## Calculated volume per atom and formation energy of crystals that contain strontium

We report calculated volume per atom and formation energy for 8 crystals that contain strontium. Calculations used PBE+U in VASP 6.6.1.

| crystal | structure | volume per atom (Å³) | formation energy (eV/atom) |
|---|---|---|---|
| Sr5Cr4MoO15 | P1 | 12.10 | -2.69 |
| Sr3VMn2O9 | R-3m | 12.78 | -2.59 |
| Sr2MnAlO5 | Ima2 | 13.16 | -2.90 |
| Sr3LaMn2O8 | Amm2 | 13.65 | -2.90 |
| Sr3TaCrO7 | I4mm | 13.91 | -3.17 |
| Sr4Mg3CoF16 | Cm | 14.03 | -3.84 |
| BaSrCo2F8 | P2_1/m | 15.23 | -3.27 |
| Sr8V4O17 | Imm2 | 15.88 | -2.98 |

Among the listed crystals, formation energy is highest for Sr3VMn2O9 (-2.59 eV/atom) and lowest for Sr4Mg3CoF16 (-3.84 eV/atom). In most cases the volume per atom is smaller where the formation energy is higher. For Sr8V4O17 and Sr4Mg3CoF16 the trend does not hold: Sr8V4O17 has the higher formation energy (-2.98 eV/atom, -3.84 eV/atom for Sr4Mg3CoF16), and its volume per atom of 15.88 Å³ is larger than the 14.03 Å³ of Sr4Mg3CoF16. For the subset of 3 crystals that contain manganese, the mean formation energy is -2.80 eV/atom. For the remaining crystals it is -3.19 eV/atom.